### Lattice parameters a computed for a set of crystals of space group I-4

Using PBE+U in SIESTA, we computed the lattice parameters a of 6 crystals of space group I-4. The table summarizes these results. The mean atomic mass column requires no calculation. The formula alone determines it.

```
crystal     mean atomic mass (u)  a (Å)
BaSrTiSnO6                    49   5.76
ZrHf2TiO8                     52   5.07
ZrHf2TiS8                     63   6.19
LuV2BiO8                      51   5.12
YV2InO8                       36   5.04
SiCO4                         17   4.36
```

Crystals with a higher mean atomic mass tend to have a larger lattice parameter a. The trend is not strict. ZrHf2TiO8 and BaSrTiSnO6 form an exception. ZrHf2TiO8 leads in mean atomic mass, with 52 u against 49 u. Its lattice parameter a is smaller nonetheless, with 5.07 Å against 5.76 Å. Such calculations leave open whether each of these crystals can be made. Some are so far known only on paper.